Calculations with MACE-MPA-0+D3(BJ) in MACE provided the volume per atom, formation energy and density for the 12 crystals that contain bismuth in the following table.

| crystal | volume per atom (Å³) | formation energy (eV/atom) | density (g/cm³) |
|---|---|---|---|
| KLiTa2Al2Bi2O12 (I4mm) | 12.009 | −2.56 | 7.4 |
| NaHf2BiO6 (P4mm) | 14.085 | −2.86 | 8.1 |
| ScBiO3 (R3m) | 14.762 | −2.57 | 6.8 |
| BaNaZrBiO6 (P4_2/mmc) | 14.859 | −2.38 | 6.2 |
| HfPbBi2O6 (R3) | 15.708 | −2.04 | 9.5 |
| In2Ag3BiO6 (C2/m) | 16.058 | −1.10 | 7.4 |
| Bi2IBrO2 (P4mm) | 22.005 | −1.38 | 8.3 |
| LiBiSe2 (P4mm) | 24.270 | −0.72 | 6.4 |
| BiSb3Te5Se (Cm) | 30.766 | −0.15 | 7.0 |
| Bi2Te2S (R-3m) | 30.930 | −0.35 | 7.6 |
| Bi4Sb2Te9 (C2/m) | 33.170 | −0.22 | 7.4 |
| Cs3BiCl6 (Fm-3m) | 41.121 | −1.82 | 3.3 |

At 9.5 g/cm³, the density of HfPbBi2O6 is the highest in the table, while Cs3BiCl6 has the lowest, 3.3 g/cm³. Sorting the entries by density gives no recognizable pattern in the volume per atom. All densities here follow from one relation: mean atomic mass over volume per atom, converted from u/Å³ to g/cm³ by a factor of 1.6605. The 7 crystals that contain oxygen have a mean density of 7.7 g/cm³, while the others average 6.3 g/cm³.